Calculations with revPBE in GPAW 26.7.0 provide the band gaps of the 7 crystals of space group R-3m that contain oxygen gathered in the table below. Before these calculations were made, the structures had been relaxed with a different method, PBE. Of the quantities in the table, only the mean atomic mass is not a calculated result, being given by the formula of each crystal. As is usual for revPBE, the band gaps obtained here are likely to be smaller than measured ones.

| crystal | mean atomic mass (u) | band gap (eV) |
|---|---|---|
| HfTaO4 | 70.6 | 0.0 |
| CoNiO2 | 37.4 | 0.0 |
| Cs2O | 93.9 | 0.7 |
| AlAgO2 | 41.7 | 1.4 |
| AlCuO2 | 30.6 | 1.8 |
| NaAlO2 | 20.5 | 1.9 |
| BaMgC2O6 | 28.2 | 4.1 |

The band gap and the mean atomic mass tend to run in opposite directions: where the band gap is larger, the mean atomic mass is mostly lower. The tendency does not hold everywhere. Compared with CoNiO2, Cs2O has the larger band gap (0.7 eV against 0.0 eV) but a mean atomic mass that is higher, 93.9 u against 37.4 u.